For each of 6 point defects in crystals that contain selenium, the gap between filled and empty levels and maximum shift of a host atom were calculated with r2SCAN in the unnamed plane-wave code and entered in the table below.

| crystal | crystal structure | defect | gap between filled and empty levels (eV) | max. shift of a host atom (Å) |
|---|---|---|---|---|
| Sn3PbSe4 | Pm-3m | Se vacancy (next to 6 Sn), cell of 31 atoms | 0.00 | 0.07 |
| GaCuHg2Se4 | I-42m | Cu vacancy, cell of 31 atoms | 0.00 | 0.10 |
| SrSe | rock salt | Se interstitial, cell of 33 atoms | 2.38 | 0.53 |
| Ba3In2SeO5 | P4/mmm | Ba interstitial, cell of 34 atoms | 0.30 | 1.16 |
| ZnAlInSe4 | I-4 | Cu interstitial, cell of 36 atoms | 0.00 | 0.09 |
| Zn4SeS3 | P3m1 | S vacancy (site 2 of 3), cell of 31 atoms | 1.63 | 0.60 |

The gap between filled and empty levels and the maximum shift of a host atom broadly go together: crystals whose gap between filled and empty levels is larger mostly have a larger maximum shift of a host atom. The tendency fails for the Se interstitial in SrSe relative to the Ba interstitial in Ba3In2SeO5: the gap between filled and empty levels is larger for the Se interstitial in SrSe (2.38 eV, as against 0.30 eV), whereas the maximum shift of a host atom is smaller (0.53 Å, as against 1.16 Å).